The density, formation energy and density of states near the Fermi level of 11 crystals of space group I4/mmm, calculated at the r2SCAN level with VASP, are listed in the table.

```
crystal    density (g/cm³)  formation energy (eV/atom)  DOS within 0.2 eV of the Fermi level (states/eV per atom)
AuPd3               13.734                     -0.0579                                                        1.3
AlMo2                7.832                     -0.1732                                                        0.8
Cu8Ru                9.530                      0.1336                                                        0.6
HfSi2                8.173                     -0.2771                                                        0.6
SrGa2Pd2             7.236                     -0.7461                                                        0.5
LaRh2B2C             8.071                     -0.6933                                                        0.3
Zr4TiC2N3            6.609                     -1.6124                                                        0.3
BaRh2B2              6.921                     -0.5826                                                        0.2
LiAu3               15.104                     -0.3754                                                        0.2
Cd4Sb2O              7.327                     -0.2547                                                        0.2
Mg2HgO3              7.132                     -1.8925                                                        0.0
```

Crystals with a higher density tend to show a higher formation energy as well. An exception is provided by LiAu3 and AlMo2: LiAu3 has the higher density (15.104 g/cm³ against 7.832 g/cm³), yet its formation energy is lower (-0.3754 eV/atom against -0.1732 eV/atom). Among the crystals listed, Cu8Ru exhibits the highest formation energy, at 0.1336 eV/atom, while Mg2HgO3 exhibits the lowest, at -1.8925 eV/atom.